Band gaps computed for a set of crystals of space group Pnma

This table gives computed band gaps for 15 crystals of space group Pnma. The calculations used PBE as implemented in GPAW 26.7.0. Unlike the other columns, the mean atomic mass comes from the formula.

| crystal | band gap (eV) | mean atomic mass (u) |
|---|---|---|
| HfWC | 0.000 | 125 |
| TaTlS3 | 0.592 | 96 |
| AgSe | 0.440 | 93 |
| TiPtSi | 0.000 | 90 |
| HfCrC | 0.000 | 81 |
| KSn3P3 | 1.070 | 70 |
| CrAs | 0.000 | 63 |
| Sc2PbS4 | 1.615 | 61 |
| MgAgP | 0.000 | 54 |
| SiGe | 0.266 | 50 |
| TaAsO5 | 3.065 | 48 |
| KNaSe | 2.042 | 47 |
| Mg2SnS4 | 2.080 | 42 |
| SrF2 | 6.917 | 42 |
| KClO4 | 5.642 | 23 |

A larger band gap usually goes with a lower mean atomic mass in this set. Compare TaTlS3 with CrAs. The band gap is larger for TaTlS3 (0.592 eV against 0.000 eV). The mean atomic mass is higher for TaTlS3 (96 u against 63 u). AgSe and MgAgP form one more exception. The larger band gap belongs to AgSe (0.440 eV, compared with 0.000 eV for MgAgP). The mean atomic mass of AgSe, at 93 u, is higher than the 54 u found for MgAgP.